Below are c-axis product of resistivity and mean free path, density, mean nearest-neighbour distance and c-axis Drude plasma energy for 6 crystals that contain molybdenum, as obtained from calculations with PBE in VASP 6.6.1.

| crystal | structure | c-axis product of resistivity and mean free path (×10⁻¹⁶ Ω m²) | density (g/cm³) | mean nearest-neighbour distance (Å) | c-axis Drude plasma energy (eV) |
|---|---|---|---|---|---|
| CrWMoC2 | R3m | 16.6 | 10.753 | 2.0628 | 3.44 |
| WMoN | R3m | 13.4 | 13.342 | 2.1627 | 3.82 |
| GaMo2 | P6_3/mmc | 14.2 | 9.379 | 2.6125 | 3.85 |
| AuMo2 | P-3m1 | 5.9 | 13.023 | 2.7412 | 5.63 |
| W4Mo | I4/m | 8.3 | 17.155 | 2.7533 | 7.29 |
| MoN | WC type | 4.7 | 8.954 | 2.1875 | 8.36 |

A larger mean nearest-neighbour distance mostly goes with a higher c-axis Drude plasma energy in this table. Compared with MoN, AuMo2 has a larger mean nearest-neighbour distance (2.7412 Å against 2.1875 Å) but a lower c-axis Drude plasma energy (5.63 eV against 8.36 eV), contrary to the tendency.